Computed bulk modulus, longitudinal speed of sound, elastic constant C44 and elastic constant C11 for a set of crystals of space group Fm-3m

Listed below are 17 crystals of space group Fm-3m with their bulk modulus, longitudinal speed of sound, elastic constant C44 and elastic constant C11, as obtained from PBEsol calculations in VASP.

| crystal | bulk modulus (GPa) | longitudinal speed of sound (km/s) | C44 (GPa) | C11 (GPa) |
|---|---|---|---|---|
| NaScTi2O6 | 195.3 | 9.09 | 76 | 380 |
| K2TaPO6 | 220.3 | 8.37 | 161 | 417 |
| NaCeTi2O6 | 196.0 | 8.06 | 91 | 370 |
| Ca6GeO8 | 113.3 | 7.70 | 70 | 217 |
| K2TaSbO6 | 185.4 | 7.47 | 101 | 411 |
| Sr2GaSbO6 | 163.5 | 6.84 | 106 | 278 |
| Ba2AlSbO6 | 162.2 | 6.61 | 134 | 256 |
| SrGe2PbO6 | 179.9 | 6.51 | 145 | 295 |
| Rb2NbBiO6 | 142.4 | 6.39 | 85 | 316 |
| SrHf2CdO6 | 177.9 | 6.09 | 65 | 368 |
| Li3In | 26.5 | 3.87 | 29 | 35 |
| Rb2SiF6 | 20.8 | 3.05 | 9 | 32 |
| Cs2PdF6 | 17.3 | 2.44 | 7 | 27 |
| Cs2TeCl6 | 11.1 | 2.34 | 7 | 18 |
| Cs2MoCl6 | 11.8 | 2.31 | 7 | 17 |
| Cs2SnF6 | 15.0 | 2.28 | 6 | 23 |
| Cs2SnBr6 | 11.1 | 2.06 | 8 | 17 |

The longitudinal speed of sound ranges from 2.06 km/s for Cs2SnBr6 to 9.09 km/s for NaScTi2O6. In general, a higher longitudinal speed of sound goes with a higher bulk modulus in this table, although the relation does not hold for every pair.

An exception to this tendency is Ca6GeO8: its longitudinal speed of sound is higher than that of SrGe2PbO6 (7.70 km/s against 6.51 km/s), yet its bulk modulus is lower (113.3 GPa against 179.9 GPa). The 10 crystals that contain oxygen have a mean longitudinal speed of sound of 7.31 km/s, the remaining ones a mean of 2.62 km/s.